**Crystals that contain lanthanum: Fermi velocity and minimum optical phonon frequency**

The table lists Fermi velocity and minimum optical phonon frequency for 10 crystals that contain lanthanum, calculated with PBEsol in VASP.

```
crystal             mean Fermi velocity (×10⁵ m/s)  min. optical phonon at Γ (cm⁻¹)
LaHfN2 (R-3m)                                  7.2                              105
LaPd (Cmcm)                                    5.0                               68
LaNi2 (P6/mmm)                                 2.2                              105
Li2La (P6/mmm)                                 3.7                              132
LaSi2 (I4/mmm)                                 6.5                              184
LaGa3 (Cu3Au type)                             5.9                               53
SrLa (WC type)                                 2.1                               53
LaInCu2 (Heusler)                              5.4                               87
LaB2 (P6/mmm)                                  5.4                              282
LaGe2 (P6/mmm)                                 5.4                               26
```

No clear relation between minimum optical phonon frequency and Fermi velocity is seen in this table.